For 7 crystals of space group R3m that contain arsenic I ran PBE+D3 calculations in GPAW to get the band gaps. The values are in the table. The crystal structures had been relaxed with PBE before these calculations. I took the mean atomic mass from the formula, not from the calculations.

```
crystal   band gap (eV)  mean atomic mass (u)
Mg2AsI             0.64                 62.61
Al2SbAs            0.37                 62.66
AlInAs2            0.36                 72.91
GaInAsP            0.19                 72.61
AlGaSbAs           0.00                 73.35
GaInAs2            0.00                 83.60
GaInSbAs           0.00                 95.31
```

Mean band gap: 0.05 eV over the 4 crystals that contain gallium, 0.46 eV over all others. I see a tendency for the mean atomic mass to be lower where the band gap is larger. I note AlInAs2 as an exception. Against GaInAsP, it has the larger band gap (0.36 eV against 0.19 eV), while its mean atomic mass is higher (72.91 u against 72.61 u).

I expect these PBE+D3 band gaps to be on the low side compared with measurements.